### Band gap, density and volume per atom computed for a set of crystals of space group Cm

The band gap, density and volume per atom of 16 crystals of space group Cm were computed at the PBE level with VASP 6.6.1. The table below collects the results. Mean atomic masses were taken from the formulas and did not come from the calculations.

```
crystal      band gap (eV)  density (g/cm³)  mean atomic mass (u)  volume per atom (Å³)
Fe4NiPd3B8            0.00              8.1                  43.0                  8.83
WMo4As3P2             0.00              9.1                  85.4                 15.66
Bi7As3                0.00              8.6                 168.8                 32.76
Cd3HgTe3Se            0.00              6.0                 124.9                 34.80
Ga4InSb2As3           0.00              5.2                  86.2                 27.34
Ga4SbAs5              0.00              5.2                  77.5                 24.75
GaIn5As4P2            0.00              5.1                  83.8                 27.54
Ga3In3As2N4           0.00              6.0                  63.3                 17.51
Si5Sn3                0.00              4.0                  62.1                 25.69
LiGaSeS               0.17              3.5                  46.9                 22.27
GaSb2AsP2             0.27              4.3                  75.0                 29.27
Al2In3As4P            0.44              4.6                  72.9                 26.33
Mg3ZnSe3S             2.11              3.4                  50.9                 25.09
Al2GaN3               3.15              4.2                  27.6                 11.01
Y2TaSbO8              3.21              6.3                  50.7                 13.45
Na3LiC2O6             3.82              2.2                  16.3                 12.10
```

- Crystals with a larger volume per atom mostly had a higher mean atomic mass as well.
- One exception was Si5Sn3: its volume per atom was larger than that of WMo4As3P2 (25.69 Å³ against 15.66 Å³), yet its mean atomic mass was lower (62.1 u against 85.4 u).
- Cd3HgTe3Se had the largest volume per atom in the table (34.80 Å³), and Fe4NiPd3B8 had the smallest volume per atom (8.83 Å³).